Calculated values of distance to the site's neighbours and change in volume per atom follow for 8 point defects in crystals that contain tantalum. Method: PET-OMat-S. Program: UPET 0.3.1.

| crystal | crystal structure | defect | mean distance to neighbours (Å) | change in volume (%) |
|---|---|---|---|---|
| HfTa4Nb2C7 | R3m | 4.76% P | 2.4662 | 2.3 |
| TiTaNb2C2 | P3m1 | 25% W | 2.1378 | -0.4 |
| TaRe | Cmmm | Mn-doped, cell of 32 atoms | 2.7625 | -0.5 |
| Ta2O5 | Pmmn | 25% Sn | 2.0790 | 2.4 |
| ScTaO4 | Pc | Nb-doped, cell of 24 atoms | 2.1004 | 0.5 |
| Ta | bcc | 6.25% Zr | 2.9259 | 1.3 |
| TaCrO4 | Cmmm | Hf-doped, cell of 24 atoms | 2.0762 | 0.8 |
| Zr3Ta4C7 | C2/m | 14.3% P | 2.4960 | 6.4 |

At the top of the range in change in volume per atom stands Zr3Ta4C7 with 14.3% P, with 6.4 %. At the bottom stands Mn-doped TaRe, with -0.5 %. The change in volume per atom and the distance to the site's neighbours appear unrelated across this table.